**Young's modulus and elastic constant C44 of crystals with the half-Heusler structure that contain germanium**

Calculations with PET-OMAD-S in UPET were carried out for 12 crystals with the half-Heusler structure that contain germanium, and the resulting Young's modulus and elastic constant C44 are collected in the table.

```
crystal  Young's modulus (GPa)  C44 (GPa)
HfNiGe                   187.7      71.74
ScAuGe                   104.5      56.71
HfPtGe                   156.2      73.40
LiInGe                    75.9      35.06
TiNiGe                   209.2      87.61
ZrPtGe                   155.7      71.71
MgCdGe                    62.6      26.38
LiAlGe                   105.7      48.25
LiTlGe                    54.2      25.28
ZrPdGe                   120.7      58.11
NaAlGe                    73.5      24.49
LiGaGe                    89.1      40.99
```

A higher Young's modulus mostly goes together with a higher elastic constant C44 in this table. A counterexample is given by HfNiGe and HfPtGe. Although HfNiGe has the higher Young's modulus (187.7 GPa against 156.2 GPa), a lower elastic constant C44 is obtained for it (71.74 GPa against 73.40 GPa). The 4 crystals that contain lithium have a mean Young's modulus of 81.2 GPa. For the remaining crystals it is 133.8 GPa. Of all entries, TiNiGe has the highest Young's modulus, at 209.2 GPa, while LiTlGe has the lowest Young's modulus, at 54.2 GPa.